Point defects in crystals that contain oxygen: distance to the site's neighbours, change in volume per atom and maximum gap near the Fermi level

We calculated the distance to the site's neighbours, change in volume per atom and maximum gap near the Fermi level of 11 point defects in crystals that contain oxygen with r2SCAN, using VASP, and collected the results in the table below.

```
crystal     crystal structure                      defect  mean distance to neighbours (Å)  change in volume (%)  max. gap near the Fermi level (eV)
YAlO3                     R32  Hf-doped, cell of 40 atoms                            2.139                -1.033                                3.94
ScAlO3                    R3c                    12.5% Zr                            2.164                 0.622                                5.03
KAlSiO4                  P31c                    16.7% Ba                            2.916                 0.662                                5.11
SiO2                       C2                     4.17% N                            1.678                 0.780                                3.91
MgCdSn2O6                  R3  Sb-doped, cell of 40 atoms                            2.025                 0.783                                2.26
AlBO3                    R-3c  Ni-doped, cell of 40 atoms                            1.993                 1.034                                4.25
Ba2SrHf3O9               Cmmm                     11.1% F                            2.083                 1.113                                4.14
Sc2SiGeO7                  Cm                     7.14% N                            1.726                 1.159                                2.33
In2Ge2O7                 C2/m   H-doped, cell of 33 atoms                            1.561                 1.188                                2.90
ZrHfTi2O8                  P2  Nb-doped, cell of 24 atoms                            1.976                 1.450                                3.12
Al2SiO5                  Pnma   F-doped, cell of 32 atoms                            1.759                 2.541                                5.44
```

On the whole, the change in volume per atom drops as the distance to the site's neighbours rises, though not in every case. The tendency does not hold for Ba2SrHf3O9 with 11.1% F and SiO2 with 4.17% N. With 2.083 Å, Ba2SrHf3O9 with 11.1% F has a larger distance to the site's neighbours than SiO2 with 4.17% N (1.678 Å), while its change in volume per atom, 1.113 %, is larger than that of SiO2 with 4.17% N (0.780 %). The distance to the site's neighbours of Hf-doped YAlO3 (2.139 Å) is close to that of ScAlO3 with 12.5% Zr (2.164 Å). Their change in volume per atom, however, differs clearly, at -1.033 % against 0.622 %. The distance to the site's neighbours is largest for KAlSiO4 with 16.7% Ba (2.916 Å) and smallest for H-doped In2Ge2O7 (1.561 Å).